Results for crystals of two elements: elastic constant C11, density and Young's modulus

We computed elastic constant C11, density and Young's modulus with r2SCAN in the unnamed plane-wave code for 11 crystals of two elements, and the table gives the results.

| crystal | C11 (GPa) | density (g/cm³) | Young's modulus (GPa) |
|---|---|---|---|
| CdTe (zinc blende) | 51.6 | 5.7 | 37.84 |
| Si3As4 (P-43m) | 111.0 | 4.2 | 113.30 |
| NbPb2 (P6_222) | 148.9 | 12.1 | 127.41 |
| Ga2S3 (R-3c) | 160.3 | 4.3 | 88.65 |
| LuH2 (fluorite) | 165.7 | 9.4 | 169.99 |
| La2O3 (P-3m1) | 212.4 | 6.6 | 114.82 |
| Y2O3 (R-3c) | 271.5 | 5.2 | 174.22 |
| IrSn (P6/mmm) | 306.8 | 13.0 | 221.82 |
| PaN (rock salt) | 436.7 | 13.4 | 259.42 |
| ZrIr3 (Cu3Au type) | 440.1 | 17.9 | 416.63 |
| MoSi2 (P6_222) | 441.2 | 6.3 | 396.16 |

The highest density in the table belongs to ZrIr3 (17.9 g/cm³), the lowest to Si3As4 (4.2 g/cm³). As a rule, crystals with a higher Young's modulus here also have a higher density, though not every pair follows it. The tendency does not hold for Y2O3 and La2O3. The Young's modulus is 174.22 GPa for Y2O3 and 114.82 GPa for La2O3, while the density is 5.2 g/cm³ and 6.6 g/cm³ respectively, so the density of Y2O3 is lower.